Results for crystals of three elements: maximum zone-centre phonon frequency without LO shift and Young's modulus

The following table holds the maximum zone-centre phonon frequency without LO shift and Young's modulus of 12 crystals of three elements. All values come from calculations with MACE-MPA-0 in MACE 0.3.16.

```
crystal,"max. phonon at Γ, no LO shift (cm⁻¹)",Young's modulus (GPa)
K6BrCl5 (P2/m),181.44,23
Cd2TeSe (P-4m2),147.81,34
ZnSn4Te5 (I4/mmm),125.23,48
Ca4SbAs (I4mm),215.51,63
TiPtSi2 (Pmn2_1),310.80,69
BaAl2Ga2 (Imm2),276.03,72
Au6PdPt (P4/mmm),148.50,91
Ni4Si3Ge (Pm),359.59,183
Fe2CoPt (Cmmm),256.43,217
YNbC2 (R-3m),551.53,303
Nb3WSi8 (Immm),376.40,322
Nb4Al3C6 (P6_3/mmc),823.65,330
```

Nb4Al3C6 has the highest maximum zone-centre phonon frequency without LO shift in the table (823.65 cm⁻¹), and ZnSn4Te5 has the lowest maximum zone-centre phonon frequency without LO shift (125.23 cm⁻¹). The maximum zone-centre phonon frequency without LO shift and the Young's modulus tend to move together: where the maximum zone-centre phonon frequency without LO shift is higher, the Young's modulus is usually higher too.

K6BrCl5 departs from this tendency. Its maximum zone-centre phonon frequency without LO shift is higher than that of ZnSn4Te5 (181.44 cm⁻¹ against 125.23 cm⁻¹), but its Young's modulus is lower (23 GPa against 48 GPa). Grouping the 3 crystals that contain niobium gives a mean maximum zone-centre phonon frequency without LO shift of 583.86 cm⁻¹. Outside this group the mean is 224.59 cm⁻¹.